This data set lists the maximum zone-centre phonon frequency without LO shift, elastic constant C44, elastic constant C33 and minimum optical phonon frequency of 11 crystals that contain phosphorus, all calculated with LDA in VASP 6.6.1.

| crystal | structure | max. phonon at Γ, no LO shift (cm⁻¹) | C44 (GPa) | C33 (GPa) | min. optical phonon at Γ (cm⁻¹) |
|---|---|---|---|---|---|
| Al3AsP2 | P3m1 | 439 | 39 | 163.01 | 75.64 |
| AlGa4As3P2 | R3m | 441 | 42 | 162.40 | 49.54 |
| GaBSbP | P3m1 | 677 | 50 | 247.21 | 75.50 |
| GaInP2 | P-4m2 | 344 | 55 | 119.33 | 80.50 |
| In3AsP2 | I-4m2 | 322 | 42 | 94.44 | 54.60 |
| AlP | wurtzite | 438 | 37 | 177.76 | 99.83 |
| GaP | wurtzite | 374 | 45 | 199.18 | 76.00 |
| AlGaSbP | P3m1 | 385 | 29 | 147.31 | 60.22 |
| AgPN2 | I-42d | 1074 | 108 | 294.98 | 98.75 |
| Al3Ga3As5P | P3m1 | 437 | 39 | 153.85 | 41.07 |
| In3AsP2 | P3m1 | 328 | 28 | 124.70 | 43.75 |

Among the crystals listed, the highest elastic constant C33 belongs to AgPN2 (294.98 GPa) and the lowest elastic constant C33 to In3AsP2 (I-4m2) (94.44 GPa). Looking at the maximum zone-centre phonon frequency without LO shift and the elastic constant C33 side by side, the two tend to increase together: a higher maximum zone-centre phonon frequency without LO shift mostly comes with a higher elastic constant C33.

One departure from this trend is AlGa4As3P2: its maximum zone-centre phonon frequency without LO shift of 441 cm⁻¹ is higher than that of GaP (374 cm⁻¹), yet its elastic constant C33, 162.40 GPa, is lower than the 199.18 GPa of GaP. Splitting the table into the 3 crystals that contain indium and all others gives mean elastic constants C33 of 112.82 GPa and 193.21 GPa, respectively. These results do not establish that all of the crystals can be made. Some of them exist only on paper.